## Exercise on crystals that contain calcium: minimum direct gaps

Using VASP 6.6.1 at the HSE06 level, we computed the minimum direct gaps of 11 crystals that contain calcium. The table collects these results. The crystal structures had been relaxed with r2SCAN before these calculations. Unlike the other values, the mean atomic mass needs no calculation beyond the formula.

```
crystal       structure  minimum direct gap (eV)  mean atomic mass (u)
CaAlAsO          P6_3mc                     3.30                 39.50
Ca2SeS            P-4m2                     4.09                 47.80
CaZnO2             Cmmm                     3.47                 34.36
Sr2CaS3           P-3m1                     4.07                 51.92
Ca3SnO            Pm-3m                     0.45                 50.99
Ca2Ge      antifluorite                     1.09                 50.93
Ca2SeS             R-3m                     4.00                 47.80
Ca6SiSnO2        P4/mmm                     0.44                 41.93
CaTiPb2O6          P4mm                     3.10                 59.83
CaF2           fluorite                     9.67                 26.02
Ca3SeS2           P-3m1                     3.96                 43.89
```

Sorting the crystals by minimum direct gap does not bring any order into the mean atomic mass. Averaged over the 5 crystals that contain oxygen, the minimum direct gap is 2.15 eV. For the remaining crystals the average is 4.48 eV. Whether all of these crystals can be made is not something these calculations can show, and some of them exist only on paper.